# Overview of crystals of space group P-4m2 that contain selenium with calculated lattice parameters a

The values in this table come from PBE calculations in the unnamed code and cover the lattice parameters a of 13 crystals of space group P-4m2 that contain selenium. We take the mean atomic mass from the formula, not from the calculations.

| crystal | mean atomic mass (u) | a (Å) |
|---|---|---|
| Cd2TeSe | 107.8 | 4.54 |
| ZrHfSe4 | 97.6 | 4.63 |
| HfTiSe4 | 90.4 | 4.54 |
| Zr3HfSe8 | 90.3 | 4.64 |
| Zr2HfTiSe8 | 86.7 | 4.60 |
| Zn2TeSe | 84.3 | 4.22 |
| InCuSe2 | 84.1 | 4.17 |
| ZnCdSe2 | 83.9 | 4.20 |
| ZrTiSe4 | 75.8 | 4.56 |
| ZnCdSeS | 72.2 | 4.10 |
| YNbSe2O2 | 62.0 | 4.17 |
| Zn2SeS | 60.4 | 3.95 |
| MgMnSe2 | 59.3 | 4.18 |

Where the lattice parameter a is larger, the mean atomic mass is mostly higher too. The tendency does not hold between Zr3HfSe8 and Cd2TeSe: the lattice parameter a is 4.64 Å for Zr3HfSe8 and 4.54 Å for Cd2TeSe, but the mean atomic mass is 90.3 u for Zr3HfSe8 and 107.8 u for Cd2TeSe, so Zr3HfSe8 has the lower mean atomic mass. Of all entries, Zr3HfSe8 reaches the largest lattice parameter a (4.64 Å), while Zn2SeS shows the smallest (3.95 Å).